### Crystals that contain antimony: maximum atomic spin moment and density of states near the Fermi level

Below you will find 7 crystals that contain antimony, together with their maximum atomic spin moment and density of states near the Fermi level. These numbers were calculated using VASP 6.6.1 and AM05. The mean atomic mass in the table is not a result of the calculations. It follows directly from the chemical formula.

| crystal | mean atomic mass (u) | max. spin moment of an atom (μB) | DOS within 0.2 eV of the Fermi level (states/eV per atom) |
|---|---|---|---|
| MnPtSb (half-Heusler) | 124 | 3.8 | 0.266 |
| MnNiSb (half-Heusler) | 78 | 3.6 | 0.247 |
| MnNi2Sb (Heusler) | 74 | 3.5 | 0.540 |
| FeNiSb (half-Heusler) | 79 | 2.9 | 1.870 |
| VNi2Sb (Heusler) | 73 | 1.4 | 1.048 |
| PtReSb (half-Heusler) | 168 | 0.9 | 1.544 |
| Ni2WSb (Heusler) | 106 | 0.0 | 1.242 |

Of the crystals in the table, FeNiSb has the highest density of states near the Fermi level, at 1.870 states/eV per atom, and MnNiSb has the lowest, at 0.247 states/eV per atom. The density of states near the Fermi level and the maximum atomic spin moment tend to move in opposite directions in this table, although not without exception.

Compared with Ni2WSb, FeNiSb has the higher density of states near the Fermi level (1.870 states/eV per atom against 1.242 states/eV per atom), yet its maximum atomic spin moment of 2.9 μB is larger than the 0.0 μB of Ni2WSb. The mean density of states near the Fermi level is 0.351 states/eV per atom for the 3 crystals that contain manganese, and 1.426 states/eV per atom for those that do not.